The values of shear modulus and lattice parameter b in the table come from PBEsol calculations in Quantum ESPRESSO on 14 crystals of space group Pnnm.

```
crystal  shear modulus (GPa)  b (Å)
RuP2                  147.88   5.87
FeS2                  140.11   5.33
OsS2                  128.44   5.62
OsAs2                 127.14   6.20
RuAs2                 114.52   6.18
FeSe2                 103.72   5.69
RuSe2                  88.85   5.93
FeTe2                  80.90   6.19
RuTe2                  73.15   6.41
CuS2                   37.05   5.74
MgCl2                  22.17   6.03
CdCl2                  13.55   6.32
CaCl2                  12.43   6.38
CaI2                    8.57   7.48
```

Crystals with a higher shear modulus mostly have a smaller lattice parameter b. An exception is OsAs2, whose shear modulus of 127.14 GPa is higher than that of CuS2 (37.05 GPa), while its lattice parameter b, 6.20 Å, is larger than that of CuS2, 5.74 Å. The mean shear modulus reaches 16.05 GPa among the 3 crystals that contain chlorine and 95.48 GPa among the rest.